### Computed defect formation energy and density of states near the Fermi level for point defects in crystals that contain iridium

The defect formation energy and density of states near the Fermi level shown here for 13 point defects in crystals that contain iridium come from PBE calculations run in Quantum ESPRESSO.

```
crystal     crystal structure                                                                  defect  defect formation energy (eV)  DOS within 0.4 eV of the Fermi level (states/eV per atom)
La2Ir2I              P6_3/mmc                                             I vacancy, cell of 29 atoms                           3.5                                                       0.72
Cu2Ir               CdI2 type  Ir vacancy, −1.5% biaxial strain in the (0001) plane, cell of 26 atoms                           1.6                                                       0.66
NiIrSi2                Pmn2_1                                        H interstitial, cell of 33 atoms                           0.7                                                       0.23
TiIr3O8                  P2/m                               O vacancy (site 2 of 4), cell of 23 atoms                           3.4                                                       0.45
Rh3IrO8                  C2/m                               O vacancy (site 3 of 3), cell of 23 atoms                           2.5                                                       0.59
RhIrO4                   Cmmm                                     Ir-on-Rh antisite, cell of 24 atoms                           0.1                                                       0.51
PtIrSi2                P2_1/m                                       Ir interstitial, cell of 33 atoms                           2.3                                                       0.24
SrIrO3                   Cmcm                                            Ir vacancy, cell of 29 atoms                           2.1                                                       0.68
IrO2                 P4_2/mnm                                        O interstitial, cell of 25 atoms                           4.7                                                       0.48
TiIrO4                   Cmmm                                            Ir vacancy, cell of 23 atoms                           3.0                                                       0.53
NiPtIr2Si4                 Pm                              Ir vacancy (site 2 of 2), cell of 31 atoms                           2.3                                                       0.26
IrRu                   P4/mmm                                     Ru-on-Ir antisite, cell of 32 atoms                           0.1                                                       0.97
IrWO6                  P4/mmm                              O vacancy (next to 2 Ir), cell of 31 atoms                           2.4                                                       0.51
```

In this table, the defect formation energy and the density of states near the Fermi level don't seem to be related in any clear way.

Each defect is neutral, and its energy assumes atoms are exchanged with the pure elements.